**Formation energy, minimum optical phonon frequency and maximum zone-centre phonon frequency without LO shift computed for crystals that contain nitrogen**

For 11 crystals that contain nitrogen we calculated the formation energy, minimum optical phonon frequency and maximum zone-centre phonon frequency without LO shift with PBEsol, using GPAW, and the results are collected in the table below.

```json
[
  {"crystal": "VN (NiAs type)", "formation energy (eV/atom)": -1.22, "min. optical phonon at Γ (cm⁻¹)": 290.6, "max. phonon at Γ, no LO shift (cm⁻¹)": 636.0},
  {"crystal": "Mg2SiSnN4 (I-4)", "formation energy (eV/atom)": -0.81, "min. optical phonon at Γ (cm⁻¹)": 225.2, "max. phonon at Γ, no LO shift (cm⁻¹)": 775.4},
  {"crystal": "Si2N2O (Cmc2_1)", "formation energy (eV/atom)": -1.67, "min. optical phonon at Γ (cm⁻¹)": 180.4, "max. phonon at Γ, no LO shift (cm⁻¹)": 1053.0},
  {"crystal": "AlBN2 (P3m1)", "formation energy (eV/atom)": -1.01, "min. optical phonon at Γ (cm⁻¹)": 153.5, "max. phonon at Γ, no LO shift (cm⁻¹)": 1143.2},
  {"crystal": "YScAlN3 (P3m1)", "formation energy (eV/atom)": -1.61, "min. optical phonon at Γ (cm⁻¹)": 147.4, "max. phonon at Γ, no LO shift (cm⁻¹)": 659.9},
  {"crystal": "GaN (wurtzite)", "formation energy (eV/atom)": -0.53, "min. optical phonon at Γ (cm⁻¹)": 132.9, "max. phonon at Γ, no LO shift (cm⁻¹)": 697.9},
  {"crystal": "Zr2HfN3 (P-3m1)", "formation energy (eV/atom)": -1.95, "min. optical phonon at Γ (cm⁻¹)": 127.3, "max. phonon at Γ, no LO shift (cm⁻¹)": 530.7},
  {"crystal": "MgSnN2 (R3m)", "formation energy (eV/atom)": -0.32, "min. optical phonon at Γ (cm⁻¹)": 119.1, "max. phonon at Γ, no LO shift (cm⁻¹)": 667.4},
  {"crystal": "ScIn3N4 (Pm-3m)", "formation energy (eV/atom)": -0.35, "min. optical phonon at Γ (cm⁻¹)": 118.5, "max. phonon at Γ, no LO shift (cm⁻¹)": 492.6},
  {"crystal": "ZnGeN2 (R-3m)", "formation energy (eV/atom)": 0.07, "min. optical phonon at Γ (cm⁻¹)": 99.5, "max. phonon at Γ, no LO shift (cm⁻¹)": 635.9},
  {"crystal": "Cu4BN2Cl (P4/mmm)", "formation energy (eV/atom)": 0.17, "min. optical phonon at Γ (cm⁻¹)": -25.8, "max. phonon at Γ, no LO shift (cm⁻¹)": 1359.6}
]
```

As a rule, though not in every case, the crystals with a higher formation energy are those with a lower minimum optical phonon frequency. A counterexample is Mg2SiSnN4, whose formation energy (-0.81 eV/atom) is higher than that of Zr2HfN3 (-1.95 eV/atom) but whose minimum optical phonon frequency (225.2 cm⁻¹) is higher than the value for Zr2HfN3 (127.3 cm⁻¹). Cu4BN2Cl stands out with the highest formation energy, 0.17 eV/atom, whereas the lowest value, -1.95 eV/atom, is found for Zr2HfN3.

For reading the phonon table, a negative frequency is the usual way of writing an imaginary one, and it tells us that the structure is not stable in the form considered here. These calculations do not establish that all the crystals can be made, and some of them exist only on paper.